## Debye temperature and bulk modulus for crystals that contain carbon

The table below lists the Debye temperature and bulk modulus of 11 crystals that contain carbon, calculated at the SevenNet-0 level with SevenNet.

```
crystal       structure  elastic Debye temperature (K)  bulk modulus (GPa)
Ge3SnPb3C            Cm                            112                  45
Si3Ge8Sn6C3          Pm                            224                  58
SiC                Imm2                            795                 148
Co3PbC            Pm-3m                            264                 154
Nb2C          CdI2 type                            388                 212
Nb3W3C2N4            Cm                            322                 213
Nb6PC5            P-31m                            342                 229
Hf2Ti2NbC2N3       Imm2                            562                 277
Mo4BP2C           P-3m1                            407                 280
Ti6CN5             C2/m                            836                 281
NbMo2CN2           P3m1                            540                 306
```

On the whole, crystals with a higher bulk modulus also have a higher Debye temperature. Compare Nb6PC5 with SiC: bulk modulus 229 GPa against 148 GPa, Debye temperature 342 K against 795 K. Here the higher bulk modulus comes with a lower Debye temperature, contrary to the tendency. Mo4BP2C and Ti6CN5 have nearly the same bulk modulus (280 GPa and 281 GPa) but clearly different Debye temperatures (407 K and 836 K). The highest bulk modulus belongs to NbMo2CN2 (306 GPa) and the lowest to Ge3SnPb3C (45 GPa). For the 4 entries that contain nitrogen, the mean bulk modulus is 269 GPa. The remaining entries have a mean of 161 GPa.